Results for films that contain titanium: net spin moment per atom and mean nearest-neighbour distance

Below are the net spin moment per atom and mean nearest-neighbour distance of 11 films that contain titanium, all calculated with PBE in the unnamed code.

| crystal | crystal structure | film | net moment per atom (μB) | mean nearest-neighbour distance (Å) |
|---|---|---|---|---|
| Mg2Ti2TlAg2Pb(110) | – | 10 Å, Pb at the surface | 0.051 | 2.86 |
| Mg2Ti2GaTlAg2(110) | – | 10 Å, Ga at the surface | 0.058 | 2.82 |
| ZrTi3VN5(110) | I4mm | 4.3 Å | 0.058 | 2.07 |
| Mg2Ti2InTlAg2(110) | – | 10 Å, In at the surface | 0.068 | 2.86 |
| TiAgGe(10-10) | P-62m | 5.8 Å | 0.073 | 2.62 |
| TiVO4(100) | Pmn2_1 | 7.3 Å | 0.100 | 1.78 |
| YTiO3(100) | Pnma | 5.7 Å | 0.200 | 1.98 |
| TiFeB2(100) | Pmn2_1 | 7.5 Å | 0.224 | 1.97 |
| TiRuO4(100) | Cmmm | 6.5 Å | 0.318 | 1.89 |
| TiNiO3(0001) | R-3 | 9.2 Å | 0.400 | 1.87 |
| TiCoO3(0001) | R-3 | 9.3 Å | 0.600 | 1.90 |

On the whole, the net spin moment per atom falls as the mean nearest-neighbour distance rises in this table. TiCoO3(0001) doesn't follow this. Its mean nearest-neighbour distance is larger than that of TiVO4(100) (1.90 Å against 1.78 Å), yet its net spin moment per atom, 0.600 μB, is larger than the 0.100 μB of TiVO4(100). With 1.89 Å for TiRuO4(100) and 1.90 Å for TiCoO3(0001), the mean nearest-neighbour distance is close, but the net spin moment per atom comes out at 0.318 μB and 0.600 μB respectively.